Calculated mean nearest-neighbour distances for crystals of space group Pm that contain sulfur

Table lists 12 crystals of space group Pm that contain sulfur with mean nearest-neighbour distances, calculated with Stillinger-Weber in LAMMPS. Mean atomic mass is not a calculated result. It follows from the formula.

| crystal | mean nearest-neighbour distance (Å) | mean atomic mass (u) |
|---|---|---|
| Zn4SeS3 | 2.362 | 54.58 |
| Zn3HgS4 | 2.363 | 65.62 |
| CdZnS2 | 2.397 | 60.48 |
| Zn7HgSe7S | 2.437 | 77.69 |
| Zn2Cd2TeSeS2 | 2.468 | 78.28 |
| Zn2Cd2Hg2Se3S3 | 2.475 | 90.82 |
| ZnCd3Se3S | 2.502 | 83.95 |
| ZnCd3TeSeS2 | 2.520 | 84.16 |
| Cd4SeS3 | 2.537 | 78.10 |
| Hg4SeS3 | 2.546 | 122.19 |
| Cd2Hg2TeSe2S | 2.605 | 117.95 |
| Cd4Te3S | 2.670 | 108.06 |

Cd4Te3S has the largest mean nearest-neighbour distance in the table, 2.670 Å. Zn4SeS3 has the smallest, 2.362 Å. Where the mean nearest-neighbour distance is larger, the mean atomic mass is mostly higher too.

Cd4SeS3 and Zn2Cd2Hg2Se3S3 go against the trend. Mean nearest-neighbour distance: 2.537 Å and 2.475 Å. Mean atomic mass: 78.10 u and 90.82 u, so the mean atomic mass of Cd4SeS3 is lower. Replacing one element down its group raises the mean nearest-neighbour distance each time: Zn4SeS3 2.362 Å, Cd4SeS3 2.537 Å, Hg4SeS3 2.546 Å.